On the minimum optical phonon frequency, shear modulus and formation energy of crystals of space group Amm2

We calculated the minimum optical phonon frequency, shear modulus and formation energy of 13 crystals of space group Amm2 with PET-MAD-S 1.6, using UPET 0.3.1, and the results are given below.

```
crystal,min. optical phonon at Γ (cm⁻¹),shear modulus (GPa),formation energy (eV/atom)
Ge7C,39,41.55,0.404
Pd2Pt4Ge3,39,19.50,-0.432
Pd2Pt4Si3,39,34.26,-0.656
TiTa2CN2,169,156.58,-1.117
HfNbSi4,115,87.86,-0.501
AlIn3Sb2P2,41,25.91,-0.280
Si3PbC4,122,123.12,0.331
Y4Al4SiGe3,74,56.61,-0.721
NbAlRu,40,72.24,-0.408
Be3CdSeS3,63,35.73,-0.931
CaZrGa2Pb2,37,27.91,-0.319
Ta2Nb3N5,149,211.02,-1.367
PdPtGe,40,29.08,-0.469
```

A higher shear modulus tended to go with a higher minimum optical phonon frequency. A counterexample was Ge7C compared with AlIn3Sb2P2. Its shear modulus of 41.55 GPa exceeded the 25.91 GPa of AlIn3Sb2P2, but its minimum optical phonon frequency of 39 cm⁻¹ was lower than the 41 cm⁻¹ of AlIn3Sb2P2. The tendency also failed for NbAlRu and Be3CdSeS3. Here NbAlRu was the crystal with the higher shear modulus, 72.24 GPa compared with 35.73 GPa, and still its minimum optical phonon frequency was lower than that of Be3CdSeS3: 40 cm⁻¹ against 63 cm⁻¹. Of all entries, the minimum optical phonon frequency was highest for TiTa2CN2 (169 cm⁻¹) and lowest for CaZrGa2Pb2 (37 cm⁻¹). Taken as a group, the 3 crystals that contain carbon averaged 110 cm⁻¹ in minimum optical phonon frequency, the remaining ones 64 cm⁻¹.